Computed minimum direct gaps for crystals with the cubic perovskite structure

We calculate the minimum direct gaps of 18 crystals with the cubic perovskite structure with WC, using FLEUR, and collect the values in the table below. Before these calculations, we relax all crystal structures with r2SCAN. The mean atomic mass in the table follows from the formula and is not a calculated result.

| crystal | minimum direct gap (eV) | mean atomic mass (u) |
|---|---|---|
| KGeI3 | 0.38 | 98.49 |
| BaTiO3 | 1.87 | 46.64 |
| BaZrS3 | 0.82 | 64.95 |
| RbMgF3 | 7.38 | 33.35 |
| CsSnCl3 | 0.74 | 71.59 |
| KMgF3 | 7.59 | 24.08 |
| MgAgF3 | 2.57 | 37.83 |
| NaGeI3 | 0.32 | 95.26 |
| TlGeI3 | 0.29 | 131.54 |
| CsPbI3 | 1.33 | 144.16 |
| NaCaF3 | 5.37 | 24.01 |
| CsGeBr3 | 0.56 | 89.05 |
| CsGeI3 | 0.50 | 117.25 |
| CsSnI3 | 0.33 | 126.46 |
| HfPbO3 | 2.37 | 86.74 |
| KCaF3 | 6.48 | 27.23 |
| CaTlF3 | 4.36 | 60.29 |
| KTaO3 | 2.74 | 53.61 |

Where the minimum direct gap is larger, the mean atomic mass is mostly lower. The tendency does not hold between CsPbI3 and NaGeI3: the minimum direct gap is 1.33 eV for CsPbI3 and 0.32 eV for NaGeI3, but the mean atomic mass is 144.16 u for CsPbI3 and 95.26 u for NaGeI3, so CsPbI3 has the higher mean atomic mass.